### Densities of states near the Fermi level in a set of crystals that contain lead

We calculated the densities of states near the Fermi level of 14 crystals that contain lead with rSCAN, using VASP, and the results are collected in the table. The structures used here were not relaxed with the same method. They had been relaxed earlier with PBEsol. The mean atomic mass in the table is taken from the formula rather than from the calculations.

| crystal | structure | mean atomic mass (u) | DOS within 0.2 eV of the Fermi level (states/eV per atom) |
|---|---|---|---|
| HgPbTeS | P3m1 | 142 | 0.038 |
| SiGe2Pb | P-4m2 | 95 | 0.054 |
| Si3Ge4Pb | P3m1 | 73 | 0.078 |
| NbPb2BiO6 | P4/mmm | 81 | 0.192 |
| RuSnPb2O6 | P4/mmm | 73 | 0.199 |
| CuWPb2O6 | Fm-3m | 76 | 0.205 |
| Si3SnPbC3 | Cm | 56 | 0.217 |
| SiSn3Pb6 | R3m | 163 | 0.219 |
| SrTi2PbS6 | P4/mmm | 58 | 0.221 |
| CaTi2PbS6 | P4/mmm | 54 | 0.227 |
| La2HgSi2Pb | Imm2 | 124 | 0.346 |
| La2InSi2Pb | Imm2 | 109 | 0.436 |
| CaZrPd2Pb | Cmmm | 110 | 0.478 |
| Pb3C | P-4m2 | 158 | 0.484 |

Of all the crystals listed, Pb3C has the highest density of states near the Fermi level (0.484 states/eV per atom) and HgPbTeS the lowest (0.038 states/eV per atom). Between the mean atomic mass and the density of states near the Fermi level there is no clear relation in this table.

A calculation of this kind does not establish that each crystal can be made, and some of these are known only on paper.